Below are maximum atomic spin moment and maximum shift of a host atom for 8 point defects in crystals that contain manganese. All numbers come from our own PBE calculations in VASP.

```json
[
  {"crystal": "MnSnO3", "crystal structure": "R-3", "defect": "O interstitial, cell of 41 atoms", "max. spin moment of an atom (μB)": 4.45, "max. shift of a host atom (Å)": 0.8},
  {"crystal": "MnS", "crystal structure": "I-4m2", "defect": "C interstitial, +2% biaxial strain in the (001) plane, cell of 33 atoms", "max. spin moment of an atom (μB)": 4.19, "max. shift of a host atom (Å)": 0.7},
  {"crystal": "CsMnI3", "crystal structure": "P6_3/mmc", "defect": "Mn vacancy, cell of 29 atoms", "max. spin moment of an atom (μB)": 4.31, "max. shift of a host atom (Å)": 0.4},
  {"crystal": "LiNbMnO4", "crystal structure": "P4_322", "defect": "Li-on-Mn antisite, cell of 28 atoms", "max. spin moment of an atom (μB)": 4.36, "max. shift of a host atom (Å)": 0.2},
  {"crystal": "Li2V3MnO8", "crystal structure": "R3m", "defect": "Li vacancy (6-fold site), cell of 27 atoms", "max. spin moment of an atom (μB)": 4.10, "max. shift of a host atom (Å)": 0.2},
  {"crystal": "MgTi2MnO6", "crystal structure": "R3", "defect": "Ti-on-Mn antisite, cell of 40 atoms", "max. spin moment of an atom (μB)": 4.31, "max. shift of a host atom (Å)": 0.1},
  {"crystal": "MnFePd6", "crystal structure": "Fm-3m", "defect": "Pd-on-Mn antisite, cell of 32 atoms", "max. spin moment of an atom (μB)": 3.90, "max. shift of a host atom (Å)": 0.0},
  {"crystal": "MnCrO4", "crystal structure": "Cmmm", "defect": "Mn-on-Cr antisite, cell of 24 atoms", "max. spin moment of an atom (μB)": 2.54, "max. shift of a host atom (Å)": 0.0}
]
```

The table shows the maximum atomic spin moment mostly following the maximum shift of a host atom: larger maximum shift of a host atom, larger maximum atomic spin moment. Compare the C interstitial in MnS with the Li-on-Mn antisite in LiNbMnO4: the maximum shift of a host atom of the C interstitial in MnS is larger (0.7 Å against 0.2 Å), and still its maximum atomic spin moment is smaller, at 4.19 μB against 4.36 μB.